Computed surface energy and electron affinity for a set of films that contain carbon

The following table reports calculated surface energy and electron affinity for 18 films that contain carbon. The calculations were made with r2SCAN, and VASP was used throughout.

| crystal | crystal structure | film | surface energy (J/m²) | electron affinity (eV) |
|---|---|---|---|---|
| HfSi4C5(100) | I-4 | 10.6 Å | 3.8 | 5.062 |
| LiBC(11-20) | P6_3/mmc | 4.1 Å | 3.1 | 3.474 |
| SiC2(11-20) | P3m1 | 8.8 Å | 2.3 | 4.861 |
| ZrSiC2(11-20) | R3m | 4.9 Å | 1.7 | 3.557 |
| YCN(010) | C2/m | 7.4 Å | 1.3 | 2.442 |
| MgC2(001) | I4/mmm | 11.2 Å | 1.1 | 4.381 |
| Si6GeC(11-20) | R3m | 3.7 Å | 1.0 | 4.487 |
| GeC5(11-20) | P3m1 | 8.3 Å | 0.8 | 4.414 |
| Si3C(11-20) | P3m1 | 6.7 Å | 0.8 | 4.492 |
| Si3Ge4C(11-20) | P3m1 | 9.4 Å | 0.7 | 4.639 |
| Ge5C(11-20) | P3m1 | 3.8 Å | 0.6 | 4.313 |
| Na2PtC2(11-20) | P-3m1 | 6.8 Å | 0.5 | 3.535 |
| KSrCO3F(11-20) | P-6m2 | 10.5 Å | 0.5 | 1.411 |
| RbSrCO3F(11-20) | P-6m2 | 5.3 Å | 0.5 | 1.164 |
| Na2PdC2(11-20) | P-3m1 | 8.9 Å | 0.5 | 2.908 |
| Na5LiC6(010) | Imm2 | 6.1 Å | 0.5 | 0.946 |
| SrC2(110) | I4/mmm | 14.6 Å | 0.4 | 2.829 |
| CsCSN(100) | Pnma | 12.3 Å | 0.1 | 0.919 |

A tendency is apparent: the electron affinity is mostly larger in those crystals where the surface energy is higher. Compare LiBC(11-20) and Si3Ge4C(11-20): the surface energy is higher for LiBC(11-20) (3.1 J/m² against 0.7 J/m²), whereas the electron affinity of LiBC(11-20) is smaller (3.474 eV against 4.639 eV). This does not follow the tendency. The surface energy ranges from 0.1 J/m² for CsCSN(100) to 3.8 J/m² for HfSi4C5(100). A mean surface energy of 1.7 J/m² is found for the 6 crystals that contain silicon, and one of 0.8 J/m² for all other crystals in the table.